This memo reports elastic constant C13, lattice parameter c and elastic constant C12 for 6 crystals of space group R-3m that contain selenium. All values come from vdW-DF-cx calculations in SIESTA 5.4.2.

```json
[
  {"crystal": "ScCuSe2", "C13 (GPa)": 43.4, "c (Å)": 22.513, "C12 (GPa)": 26.51},
  {"crystal": "Sn2SeS", "C13 (GPa)": 41.9, "c (Å)": 20.549, "C12 (GPa)": 26.85},
  {"crystal": "Pb2SeS", "C13 (GPa)": 42.5, "c (Å)": 21.029, "C12 (GPa)": 27.30},
  {"crystal": "MgCdSe2", "C13 (GPa)": 45.8, "c (Å)": 19.353, "C12 (GPa)": 39.94},
  {"crystal": "MgZnSe2", "C13 (GPa)": 40.4, "c (Å)": 18.820, "C12 (GPa)": 48.96},
  {"crystal": "MgHgSe2", "C13 (GPa)": 51.8, "c (Å)": 19.461, "C12 (GPa)": 61.85}
]
```

MgHgSe2 tops the table in elastic constant C12 with 61.85 GPa. ScCuSe2 sits at the bottom with 26.51 GPa. Crystals with a larger lattice parameter c mostly have a lower elastic constant C12.

One exception is Pb2SeS compared with Sn2SeS. Its lattice parameter c is larger (21.029 Å against 20.549 Å), while its elastic constant C12 is higher (27.30 GPa against 26.85 GPa). The mean elastic constant C12 is 50.25 GPa over the 3 crystals that contain magnesium and 26.89 GPa over the others.